Films with (100) faces that contain oxygen: calculated band gap, ionisation energy and mean nearest-neighbour distance

We calculated the band gap, ionisation energy and mean nearest-neighbour distance of 12 films with (100) faces that contain oxygen with r2SCAN in VASP. The results are collected in the table.

| crystal | crystal structure | film | band gap (eV) | ionisation energy (eV) | mean nearest-neighbour distance (Å) |
|---|---|---|---|---|---|
| In2O3(100) | C2/m | 5.8 Å | 1.244 | 6.494 | 2.0898 |
| NbCrO4(100) | I-4m2 | 3.9 Å | 1.693 | 5.867 | 1.8828 |
| ZrO2(100) | C2/m | 12.6 Å | 4.794 | 7.439 | 2.0031 |
| HfTiO4(100) | Pmma | 5.8 Å | 2.715 | 6.780 | 1.9079 |
| TaAlO4(100) | C2/m | 17.4 Å | 4.222 | 7.856 | 1.8606 |
| TaNO(100) | P2_1/c | 4.9 Å | 1.488 | 6.884 | 1.9542 |
| TiO2(100) | rutile | 4.6 Å | 3.637 | 8.329 | 1.8217 |
| SnO2(100) | rutile | 7.3 Å | 2.118 | 8.306 | 2.0246 |
| CdSeO4(100) | Pmn2_1 | 9.9 Å | 2.824 | 8.257 | 1.7516 |
| SrZrO3(100) | Pnma | 8.7 Å | 4.049 | 6.064 | 2.1207 |
| LaCuSO(100) | P4/nmm | 3.9 Å | 1.580 | 4.269 | 2.2797 |
| SiO2(100) | rutile | 10.5 Å | 5.571 | 9.040 | 1.7348 |

The mean nearest-neighbour distance and the ionisation energy tend to run in opposite directions: a larger mean nearest-neighbour distance usually comes with a lower ionisation energy. SnO2(100) does not follow this tendency: its mean nearest-neighbour distance is larger than that of NbCrO4(100) (2.0246 Å compared with 1.8828 Å), yet its ionisation energy is higher (8.306 eV compared with 5.867 eV). Of the crystals listed, LaCuSO(100) has the largest mean nearest-neighbour distance (2.2797 Å) and SiO2(100) the smallest (1.7348 Å).